# Calculated band gap, volume per atom and formation energy of crystals that contain potassium

For this exercise we computed the band gap, volume per atom and formation energy of 14 crystals that contain potassium with r2SCAN, using VASP, and collected the results in the following table.

| crystal | structure | band gap (eV) | volume per atom (Å³) | formation energy (eV/atom) |
|---|---|---|---|---|
| KS | rock salt | 0.0 | 32.8 | -0.40 |
| KBi2 | cubic Laves | 0.0 | 36.2 | -0.33 |
| KCu4Se3 | P4/mmm | 0.0 | 19.4 | -0.46 |
| K3AuSi3Ge | Pmn2_1 | 1.0 | 29.5 | -0.23 |
| CsK2Sb | Heusler | 1.6 | 40.4 | -0.57 |
| KSn2BiO6 | Fm-3m | 1.6 | 13.3 | -1.58 |
| K2TaNbO6 | Pmm2 | 2.2 | 12.8 | -2.89 |
| K3Ta2NbB2O12 | Amm2 | 2.9 | 13.2 | -2.86 |
| KLiTa2O6 | R3 | 3.4 | 12.4 | -2.91 |
| K4Mg3NiF12 | Im-3m | 3.6 | 12.6 | -3.37 |
| KSrCO3F | P-6m2 | 4.7 | 16.1 | -2.62 |
| K2MoO4 | spinel | 5.0 | 17.5 | -2.28 |
| KSrCl3 | P4/mbm | 5.4 | 33.1 | -2.54 |
| KBe2BCl2O3 | R32 | 6.4 | 16.4 | -2.57 |

If you plot the volume per atom against the formation energy, most points follow a rising trend, so a higher formation energy usually means a larger volume per atom. Contrary to this tendency, K3AuSi3Ge has a higher formation energy than CsK2Sb (-0.23 eV/atom against -0.57 eV/atom), while its volume per atom is smaller (29.5 Å³ against 40.4 Å³).

The 7 crystals that contain oxygen have a mean volume per atom of 14.5 Å³, while the others average 29.1 Å³. Compare KSrCl3 and KBe2BCl2O3: their formation energy is almost the same (-2.54 eV/atom and -2.57 eV/atom), but their volume per atom clearly differs, 33.1 Å³ against 16.4 Å³. Of all the crystals here, CsK2Sb has the largest volume per atom (40.4 Å³), while KLiTa2O6 has the smallest (12.4 Å³).